Calculated formation energy, minimum direct gap and mean nearest-neighbour distance of crystals of space group R3m

The table lists formation energy, minimum direct gap and mean nearest-neighbour distance for 10 crystals of space group R3m, calculated with r2SCAN+rVV10 in VASP. Mean atomic mass is fixed by the formula, so it is not a result of these calculations.

| crystal | formation energy (eV/atom) | mean atomic mass (u) | minimum direct gap (eV) | mean nearest-neighbour distance (Å) |
|---|---|---|---|---|
| BiSbTe3 | -0.200 | 142.7 | 0.461 | 3.07 |
| BiSbSe3 | -0.355 | 113.5 | 0.356 | 2.86 |
| TaBiC2 | 0.617 | 103.5 | 1.574 | 2.12 |
| ScAsTe2Se | -0.821 | 90.8 | 0.570 | 2.79 |
| AsPTe2Se | 0.051 | 88.0 | 0.640 | 2.75 |
| BiSbS3 | -0.386 | 85.4 | 0.750 | 2.74 |
| PbSnS3 | -0.541 | 84.4 | 0.797 | 2.62 |
| NbBiC2 | 0.714 | 81.5 | 1.353 | 2.13 |
| ScSbSe3 | -1.097 | 80.7 | 1.102 | 2.72 |
| Al2TeSe | -0.594 | 65.1 | 1.771 | 2.55 |

Crystals with a larger minimum direct gap mostly have a smaller mean nearest-neighbour distance. Compare BiSbTe3 and BiSbSe3: the minimum direct gap is larger for BiSbTe3 (0.461 eV, against 0.356 eV), but the mean nearest-neighbour distance is larger (3.07 Å, against 2.86 Å). BiSbS3 0.750 eV, BiSbSe3 0.356 eV, BiSbTe3 0.461 eV: only one element changes, down the group, and the minimum direct gap does not move in one direction.